## Computed minimum direct gap and surface energy for films with (10-10) faces

The table lists the minimum direct gap and surface energy of 9 films with (10-10) faces, calculated with PBE in SIESTA 5.4.2.

| crystal | crystal structure | film | minimum direct gap (eV) | surface energy (J/m²) |
|---|---|---|---|---|
| YF3(10-10) | P-3m1 | 13.6 Å | 7.34 | 0.352 |
| MgTe(10-10) | P6_422 | 10.3 Å | 1.96 | 0.370 |
| ZnS(10-10) | wurtzite | 10.0 Å | 2.56 | 0.453 |
| AlSb(10-10) | wurtzite | 11.4 Å | 1.15 | 0.508 |
| InP(10-10) | wurtzite | 14.5 Å | 0.91 | 0.548 |
| AlP(10-10) | wurtzite | 13.5 Å | 1.94 | 0.840 |
| CaLiAs(10-10) | P-62m | 12.4 Å | 1.05 | 1.005 |
| TiSiC2(10-10) | P6_3mc | 13.8 Å | 0.31 | 1.825 |
| MgZnO2(10-10) | R-3m | 5.3 Å | 1.37 | 1.834 |

The largest minimum direct gap in the table belongs to YF3(10-10) (7.34 eV), the smallest minimum direct gap to TiSiC2(10-10) (0.31 eV). Surface energy and minimum direct gap are negatively correlated in this set: crystals whose surface energy is higher mostly have a smaller minimum direct gap. This does not apply to every pair. MgZnO2(10-10) has a higher surface energy than InP(10-10) (1.834 J/m² and 0.548 J/m²) and nevertheless a larger minimum direct gap (1.37 eV and 0.91 eV).